## Calculated elastic constant C12, lattice parameter c and elastic constant C11 for crystals with the wurtzite structure

This table covers 8 crystals with the wurtzite structure. Its columns give the elastic constant C12, lattice parameter c and elastic constant C11. The numbers come from r2SCAN calculations run in VASP 6.6.1.

| crystal | C12 (GPa) | c (Å) | C11 (GPa) |
|---|---|---|---|
| GeSn | 34 | 7.12 | 108 |
| HgS | 51 | 6.86 | 79 |
| MgTe | 31 | 7.45 | 57 |
| ZnO | 137 | 5.23 | 196 |
| HgSe | 44 | 7.16 | 68 |
| WN | 276 | 6.44 | 359 |
| LaN | 102 | 5.84 | 132 |
| InAs | 42 | 7.08 | 98 |

The lattice parameter c is largest for MgTe. Its value is 7.45 Å. The lattice parameter c is smallest for ZnO. Its value is 5.23 Å. The lattice parameter c and the elastic constant C12 tend to move in opposite directions. Where the lattice parameter c is larger, the elastic constant C12 is usually lower. A few crystals may not follow this. Here is one exception. The lattice parameter c of HgSe is 7.16 Å, and that of GeSn is 7.12 Å. So HgSe has the larger lattice parameter c. But the elastic constant C12 of HgSe is higher: 44 GPa, compared with 34 GPa for GeSn.